Each of the 7 films that contain caesium in the table was calculated with r2SCAN+rVV10 using the unnamed plane-wave code, and the columns give their minimum direct gap, ionisation energy and electron affinity.

| crystal | crystal structure | film | minimum direct gap (eV) | ionisation energy (eV) | electron affinity (eV) |
|---|---|---|---|---|---|
| Cs2PtH2Br4(110) | – | 8 Å, H at the surface | 2.8 | 5.70 | 2.90 |
| Cs2PtI2Br4(110) | – | 8 Å, I at the surface | 1.1 | 5.86 | 4.83 |
| Cs2PtBr4F2(110) | – | 8 Å, F at the surface | 1.9 | 6.07 | 4.13 |
| Cs2PtBr6(110) | – | 8 Å, Br at the surface | 1.8 | 6.67 | 4.82 |
| Cs2TiBr3Cl3(11-20) | R3m | 14.8 Å | 1.9 | 6.79 | 4.84 |
| Cs3AlF6(110) | Fm-3m | 13.0 Å | 5.9 | 6.85 | 0.99 |
| Cs2SiF6(110) | Fm-3m | 9.4 Å | 7.4 | 8.26 | 0.86 |

The largest minimum direct gap in the table belongs to Cs2SiF6(110) (7.4 eV), the smallest to Cs2PtI2Br4(110) (1.1 eV). Crystals with a larger electron affinity tend to have a smaller minimum direct gap, although the trend is not without exceptions. Cs2TiBr3Cl3(11-20) and Cs2PtBr6(110) show that the rule can fail. The electron affinity is larger for Cs2TiBr3Cl3(11-20) (4.84 eV) than for Cs2PtBr6(110) (4.82 eV), whereas the minimum direct gap is larger for Cs2TiBr3Cl3(11-20) (1.9 eV) than for Cs2PtBr6(110) (1.8 eV).